The following table summarises the bulk modulus, longitudinal speed of sound and transverse speed of sound of 10 crystals of space group Imma, each calculated with PET-MAD-S 1.6+D3(BJ) as implemented in UPET.

| crystal | bulk modulus (GPa) | longitudinal speed of sound (km/s) | transverse speed of sound (km/s) |
|---|---|---|---|
| Si2SnN4 | 263 | 9.71 | 5.964 |
| HfSnS4 | 46 | 4.05 | 2.366 |
| LiMoBiO6 | 94 | 6.15 | 3.713 |
| ZrHfSi2S2 | 133 | 6.22 | 3.704 |
| LiWAsO6 | 139 | 7.32 | 4.429 |
| LiWBiO6 | 99 | 5.76 | 3.486 |
| ZnCdSiS4 | 86 | 5.41 | 2.530 |
| ZnCdGeS4 | 81 | 5.04 | 2.392 |
| LiBiTeO6 | 88 | 5.72 | 3.465 |
| LiBiI4 | 14 | 2.17 | 1.230 |

In most cases, a higher longitudinal speed of sound goes together with a higher bulk modulus. LiMoBiO6 is an exception to this trend: its longitudinal speed of sound is higher than that of LiWBiO6 (6.15 km/s against 5.76 km/s), yet its bulk modulus is lower (94 GPa against 99 GPa). The bulk modulus ranges from 14 GPa for LiBiI4 to 263 GPa for Si2SnN4. If the table is split into the 3 crystals that contain silicon and the others, the mean bulk modulus is 161 GPa for the first group and 80 GPa for the second.